**Density and volume per atom for a set of crystals of the NiAs type**

So far, 12 crystals of the NiAs type have been calculated with PBE in the unnamed code, and their density and volume per atom are listed in the table. Mean atomic masses were taken from the formulas, not from the calculations.

| crystal | density (g/cm³) | volume per atom (Å³) | mean atomic mass (u) |
|---|---|---|---|
| AlN | 3.9 | 8.62 | 20.49 |
| AlC | 3.3 | 9.73 | 19.50 |
| GaN | 7.0 | 9.96 | 41.87 |
| MnO | 5.4 | 10.87 | 35.47 |
| MnSb | 8.3 | 17.64 | 88.35 |
| PbO | 10.3 | 18.00 | 111.60 |
| SbAs | 6.5 | 25.12 | 98.34 |
| PbS | 7.3 | 27.15 | 119.63 |
| GeBr | 4.5 | 28.07 | 76.27 |
| PbSe | 7.9 | 30.18 | 143.09 |
| PbTe | 7.7 | 36.00 | 167.40 |
| RbBr | 3.2 | 43.14 | 82.69 |

As a rule, a higher density goes along with a higher mean atomic mass in this table. The trend does not hold for MnO and RbBr. Although MnO has the higher density (5.4 g/cm³ against 3.2 g/cm³), its mean atomic mass is lower: 35.47 u against 82.69 u. For RbBr the atoms are heavier than for MnO, yet the density is lower. The reason is the larger volume per atom of RbBr, 43.14 Å³ against 10.87 Å³, as density equals mean atomic mass over volume per atom. Averaged over the 4 crystals that contain lead, the density is 8.3 g/cm³, compared with 5.3 g/cm³ for all others.